**Calculated band gap and volume per atom of crystals of space group P-4m2**

The table below lists the band gap and volume per atom of 13 crystals of space group P-4m2, all calculated with AM05 in VASP.

| crystal | band gap (eV) | volume per atom (Å³) |
|---|---|---|
| Ga2BiSb | 0.000 | 30.33 |
| LuNbO4 | 1.395 | 11.08 |
| GaBP2 | 0.253 | 15.47 |
| Al3BP2N2 | 0.229 | 12.84 |
| Zr3HfO8 | 4.089 | 11.05 |
| SiGe3 | 0.226 | 22.32 |
| InAgSe2 | 0.000 | 27.58 |
| HgCdTe2 | 0.000 | 34.88 |
| ZrHfO4 | 4.240 | 10.96 |
| GaInP2 | 0.969 | 22.72 |
| In3BP2N2 | 0.000 | 16.58 |
| Ga3BP2N2 | 0.263 | 13.32 |
| Ge3C | 0.000 | 17.11 |

There is a rough trend in the table: a larger volume per atom mostly comes with a smaller band gap. For GaInP2 and Al3BP2N2 the rule breaks down. The volume per atom is 22.72 Å³ for GaInP2 and 12.84 Å³ for Al3BP2N2, while the band gap is 0.969 eV for GaInP2 and 0.229 eV for Al3BP2N2, so the band gap of GaInP2 is larger.

We see the same kind of break with SiGe3 and In3BP2N2 too. For volume per atom, SiGe3 has 22.32 Å³ and In3BP2N2 has 16.58 Å³, so the volume per atom of SiGe3 is larger. For band gap, however, SiGe3 has 0.226 eV and In3BP2N2 has 0.000 eV, which means the band gap of SiGe3 is larger. For Al3BP2N2 12.84 Å³, Ga3BP2N2 13.32 Å³, In3BP2N2 16.58 Å³, where one element steps down its group, the volume per atom climbs steadily from one member to the next.